The table below gives the band gap and net spin moment per atom of 7 crystals of space group C2/m, calculated with r2SCAN in the unnamed plane-wave code.

| crystal | band gap (eV) | net moment per atom (μB) |
|---|---|---|
| FeCo3Si2 | 0.0 | 0.94 |
| Co2Ni4Pt3 | 0.0 | 0.92 |
| Co8BC3 | 0.0 | 0.48 |
| Mg4NiO5 | 3.1 | 0.20 |
| Na4AlGaNi2F14 | 3.3 | 0.18 |
| Hf2TiNbO8 | 0.2 | 0.08 |
| NaCrO2 | 2.7 | 0.00 |

Crystals with a larger band gap tend, on the whole, to have a smaller net spin moment per atom. One departure from the trend involves Mg4NiO5 and Hf2TiNbO8. The band gap is 3.1 eV for Mg4NiO5 and 0.2 eV for Hf2TiNbO8, whereas the net spin moment per atom is 0.20 μB and 0.08 μB respectively, so the net spin moment per atom of Mg4NiO5 is larger despite its larger band gap.